For 10 crystals of space group C2/m that contain oxygen, the band gaps were calculated with r2SCANh. The calculations were performed with VASP, and the results are collected in the table. The structures used here were obtained from a previous relaxation with PBEsol. The column for the mean atomic mass contains no calculated results, since this quantity is determined by the formula.

\begin{tabular}{lrr}
\hline
crystal & mean atomic mass (u) & band gap (eV) \\
\hline
AlGaO3 & 28.9 & 5.06 \\
Ga2O3 & 37.5 & 3.87 \\
Al2GaCu3O6 & 34.2 & 2.86 \\
K2WO4 & 46.6 & 6.02 \\
Ta2SO4 & 65.4 & 0.67 \\
InAu7O4 & 129.8 & 1.11 \\
La4AlCuO8 & 55.3 & 1.24 \\
AlGa2Cu3O6 & 37.8 & 2.50 \\
La4InCuO8 & 61.6 & 1.23 \\
InCu7O4 & 52.0 & 1.00 \\
\hline
\end{tabular}

Where the mean atomic mass is higher, the band gap is mostly smaller. One deviation from the trend is found when K2WO4 is compared with Al2GaCu3O6: with a higher mean atomic mass (46.6 u against 34.2 u), K2WO4 nevertheless has a band gap that is larger (6.02 eV against 2.86 eV). The mean band gap amounts to 1.11 eV for the 3 crystals that contain indium and to 3.17 eV for all other crystals in the table.